## Elastic constant C44 and maximum zone-centre phonon frequency without LO shift of crystals that contain gold

I calculated the elastic constant C44 and maximum zone-centre phonon frequency without LO shift of 12 crystals that contain gold with PET-OMat-S, using UPET 0.3.1, and collected the results in the table below. Note on the mean atomic mass: it is derived from the formula, not from the calculations.

| crystal | C44 (GPa) | mean atomic mass (u) | max. phonon at Γ, no LO shift (cm⁻¹) |
|---|---|---|---|
| Sr2CrAuO4 (P4/mmm) | 23 | 61.0 | 574.73 |
| GaAuPd2 (P4_2/mmc) | 56 | 119.9 | 221.54 |
| CuAuAs (P4/nmm) | 6 | 111.8 | 220.95 |
| BaTaAl4Au4 (P4mm) | 3 | 121.4 | 418.21 |
| Au3Sn2Sb4 (P-3m1) | 7 | 146.2 | 125.81 |
| In2Au2SnSb (R3m) | 6 | 144.0 | 113.00 |
| Mg6AgAu (P4/mmm) | 36 | 56.3 | 295.81 |
| CoCuAuSn (P3m1) | 33 | 109.5 | 241.97 |
| Au5Pd3Sn8 (P-3m1) | 28 | 140.9 | 178.37 |
| Au7Pt (Fm-3m) | 25 | 196.7 | 148.03 |
| Al2NiAu (P3m1) | 49 | 77.4 | 367.28 |
| AuPdSn2 (P3m1) | 30 | 135.2 | 190.51 |

Of all the crystals here, Sr2CrAuO4 has the highest maximum zone-centre phonon frequency without LO shift (574.73 cm⁻¹) and In2Au2SnSb the lowest maximum zone-centre phonon frequency without LO shift (113.00 cm⁻¹). On the whole, a higher maximum zone-centre phonon frequency without LO shift goes with a lower mean atomic mass in this table. Against this tendency, the mean atomic mass of BaTaAl4Au4 (121.4 u) is higher than that of CoCuAuSn (109.5 u), although BaTaAl4Au4 has a higher maximum zone-centre phonon frequency without LO shift (418.21 cm⁻¹ against 241.97 cm⁻¹). Averaged over the 5 crystals that contain tin, the maximum zone-centre phonon frequency without LO shift is 169.93 cm⁻¹. For the rest it is 320.94 cm⁻¹. Not every crystal here is known to be makeable. The calculations do not settle this, and some of the structures exist only on paper.